# Calculated density of states near the Fermi level and net spin moment per atom for films that contain cobalt

The table below lists 11 films that contain cobalt. For each crystal it gives the density of states near the Fermi level and net spin moment per atom. All values were calculated with LDA in FLEUR MaX-R8.1. All structures had been relaxed in advance. That relaxation used PBEsol, a different method.

| crystal | crystal structure | film | DOS within 0.2 eV of the Fermi level (states/eV per atom) | net moment per atom (μB) |
|---|---|---|---|---|
| Al2CoCu(110) | P4/mmm | 10.1 Å | 0.60 | 0.000 |
| CoPt2Mo(110) | – | 8 Å, Mo at the surface | 1.07 | 0.179 |
| AlCoAgIr(110) | – | 8 Å, Ag at the surface | 1.08 | 0.186 |
| AlCo2Ru(110) | – | 8 Å, Ru at the surface | 1.34 | 0.492 |
| CoNiCu(100) | C2/m | 18.3 Å | 1.11 | 0.693 |
| CoCu(11-20) | R-3m | 8.6 Å | 1.10 | 0.785 |
| CoPt(110) | – | 8 Å, Co at the surface | 1.54 | 1.100 |
| CoPd(100) | – | 8 Å, Pd at the surface | 1.15 | 1.102 |
| Co3Pd2Ir(100) | – | 8 Å, Ir at the surface | 1.39 | 1.154 |
| Co5Pd2(110) | – | 9 Å, Pd at the surface | 1.17 | 1.275 |
| FeCo2(11-20) | P-3m1 | 6.2 Å | 1.28 | 1.952 |

A pattern appears when we sort by density of states near the Fermi level. As the density of states near the Fermi level becomes higher, the net spin moment per atom mostly becomes larger. Some crystals may break the pattern. Take AlCo2Ru(110) and CoPd(100) as a counterexample. Their density of states near the Fermi level values are 1.34 states/eV per atom and 1.15 states/eV per atom. Their net spin moment per atom values are 0.492 μB and 1.102 μB. So AlCo2Ru(110) has the higher density of states near the Fermi level, but its net spin moment per atom is smaller. The same kind of exception appears with CoPt(110) and Co5Pd2(110). With 1.54 states/eV per atom, CoPt(110) has the higher density of states near the Fermi level of the two, since Co5Pd2(110) has 1.17 states/eV per atom. Its net spin moment per atom, however, is smaller. It is 1.100 μB for CoPt(110) and 1.275 μB for Co5Pd2(110). Some crystals contain aluminium. There are 3 of them. On average, their net spin moment per atom is 0.226 μB. For the others, the average is 1.030 μB. Let us start with the net spin moment per atom. FeCo2(11-20) has the largest net spin moment per atom in the table, at 1.952 μB. Al2CoCu(110) has the smallest, at 0.000 μB.